We calculated maximum atomic spin moment and gap between filled and empty levels for 14 point defects in crystals that contain oxygen. The method was HISS. The program was the unnamed code. The results are listed below. Before these calculations, all structures had been relaxed with r2SCAN.

| crystal | crystal structure | defect | max. spin moment of an atom (μB) | gap between filled and empty levels (eV) |
|---|---|---|---|---|
| GeNi2O4 | spinel | Cr-doped, cell of 28 atoms | 3.288 | 0.3 |
| Ta2O5 | Cmmm | C-doped, cell of 28 atoms | 1.129 | 2.9 |
| Ba2LaRuO6 | R-3 | Cl-doped, cell of 30 atoms | 2.019 | 1.3 |
| BaGeB2O6 | R-3 | Ga-doped, cell of 70 atoms | 0.098 | 0.3 |
| SrO2 | Cmcm | K-doped, cell of 36 atoms | 0.362 | 1.1 |
| ScNbO4 | P2/c | Sn-doped, cell of 48 atoms | 0.404 | 0.2 |
| CoMoTeO6 | – | Mo vacancy, sheet, cell of 35 atoms | 2.740 | 3.9 |
| LiRuBi2O6 | P2_1/c | Bi-on-Li antisite, cell of 40 atoms | 1.869 | 1.4 |
| NiMoO4 | P2/c | Fe-doped, cell of 24 atoms | 3.497 | 1.8 |
| GeO2 | Pbcn | B-doped, cell of 24 atoms | 0.722 | 2.9 |
| Li6PBrO5 | F-43m | P vacancy, cell of 51 atoms | 1.186 | 0.0 |
| Ni2SiO4 | spinel | F-doped, cell of 28 atoms | 1.777 | 2.6 |
| CaCl2O4 | – | Cl vacancy, sheet, cell of 27 atoms | 0.350 | 4.0 |
| TiO2 | rutile | 3.12% Br | 0.620 | 0.8 |

The maximum atomic spin moment does not follow the gap between filled and empty levels in any clear way here. The maximum atomic spin moment ranges from 0.098 μB for Ga-doped BaGeB2O6 to 3.497 μB for Fe-doped NiMoO4.